Listed in the table are the bulk moduli of 8 crystals of two elements, computed with rVV10 using the unnamed code. Do not mistake the mean atomic mass for a computed property, because it comes straight from the formula of each crystal.

```json
[
  {"crystal": "AuAl2 (fluorite)", "bulk modulus (GPa)": 97, "mean atomic mass (u)": 83.6},
  {"crystal": "AuZn (CsCl type)", "bulk modulus (GPa)": 111, "mean atomic mass (u)": 131.2},
  {"crystal": "PtAl2 (fluorite)", "bulk modulus (GPa)": 122, "mean atomic mass (u)": 83.0},
  {"crystal": "VN (rock salt)", "bulk modulus (GPa)": 300, "mean atomic mass (u)": 32.5},
  {"crystal": "PdIn (CsCl type)", "bulk modulus (GPa)": 103, "mean atomic mass (u)": 110.6},
  {"crystal": "Li2O (antifluorite)", "bulk modulus (GPa)": 82, "mean atomic mass (u)": 10.0},
  {"crystal": "CoSi2 (fluorite)", "bulk modulus (GPa)": 170, "mean atomic mass (u)": 38.4},
  {"crystal": "MoPt2 (Immm)", "bulk modulus (GPa)": 255, "mean atomic mass (u)": 162.0}
]
```

The bulk modulus ranges from 82 GPa for Li2O up to 300 GPa for VN. There is no obvious tendency connecting mean atomic mass and bulk modulus in this table, so one cannot be used to guess the other.